Data for crystals that contain lutetium: volume per atom and density

This table holds calculated volume per atom and density for 10 crystals that contain lutetium. I ran the calculations in the unnamed code at the r2SCAN level. The mean atomic mass in the table is not a calculated result. It follows from the formula.

```
crystal   structure  mean atomic mass (u)  volume per atom (Å³)  density (g/cm³)
LuAgTe2        R-3m                   135                  28.4              7.9
LaLuAs2        R-3m                   116                  26.2              7.3
Lu2AsP       P4/mmm                   114                  22.0              8.6
Lu2AsP         R-3m                   114                  21.9              8.6
LuGaAs2        R-3m                    99                  21.2              7.7
LuScP2         R-3m                    70                  19.9              5.9
LuGaP2         R-3m                    77                  19.1              6.7
LuPd3    Cu3Au type                   124                  16.6             12.4
LuGaN2         R-3m                    68                  11.4             10.0
LuAlN2         R-3m                    57                  10.8              8.8
```

In most pairs of crystals, the one with the larger volume per atom also has the higher mean atomic mass. One deviation concerns LuGaAs2 and LuPd3: with 21.2 Å³ against 16.6 Å³, LuGaAs2 has the larger volume per atom, yet its mean atomic mass, 99 u, is lower than the 124 u of LuPd3.

A mean volume per atom of 22.8 Å³ is found for the 4 crystals that contain arsenic, against 17.7 Å³ for the remaining ones. Of the crystals listed, LuAgTe2 has the largest volume per atom (28.4 Å³) and LuAlN2 the smallest volume per atom (10.8 Å³).